# Computed values for crystals of four elements: transverse speed of sound, density and elastic constant C33

The table below lists the transverse speed of sound, density and elastic constant C33 of 14 crystals of four elements, all calculated with PET-OMat-S in UPET.

| crystal | structure | transverse speed of sound (km/s) | density (g/cm³) | C33 (GPa) |
|---|---|---|---|---|
| ZrCo6Si2Ge4 | P-6m2 | 3.586 | 7.87 | 447.2 |
| NbMo2CN2 | P-6m2 | 5.000 | 8.52 | 767.4 |
| Ge4SnSe3S2 | R-3m | 2.428 | 5.22 | 80.4 |
| TaWMoAs3 | R3 | 3.092 | 11.28 | 380.2 |
| K2HfMoO6 | P4/mmm | 4.220 | 5.56 | 282.1 |
| Al2CuAsSe2 | I-4m2 | 2.726 | 4.29 | 91.4 |
| Ti2VCN2 | P3m1 | 5.353 | 5.45 | 440.0 |
| MnFeNi4Pd2 | P4/mmm | 2.961 | 9.31 | 226.9 |
| NaAlHg2S4 | I-42m | 1.660 | 4.80 | 44.6 |
| Ta6AlSiC4 | P-6m2 | 3.321 | 12.48 | 381.6 |
| GaIn2SbAs2 | I-4m2 | 2.091 | 5.30 | 67.1 |
| Al2GaSbAs2 | P3m1 | 2.783 | 4.24 | 117.7 |
| Nb2CoNi2Si4 | P3m1 | 2.929 | 5.95 | 222.5 |
| VCr2WN2 | P4mm | 3.962 | 9.89 | 528.6 |

A higher transverse speed of sound mostly goes together with a higher elastic constant C33 in this table, although some crystals depart from this. Compare K2HfMoO6 with ZrCo6Si2Ge4. The transverse speed of sound is 4.220 km/s for K2HfMoO6 and 3.586 km/s for ZrCo6Si2Ge4, so that of K2HfMoO6 is higher. Even so, the elastic constant C33 of K2HfMoO6, 282.1 GPa, is lower than that of ZrCo6Si2Ge4, 447.2 GPa. If we separate the 3 crystals that contain nitrogen from the rest, the mean elastic constant C33 is 578.7 GPa in the first group and 212.9 GPa in the second. The elastic constant C33 spans a range from 44.6 GPa for NaAlHg2S4 up to 767.4 GPa for NbMo2CN2.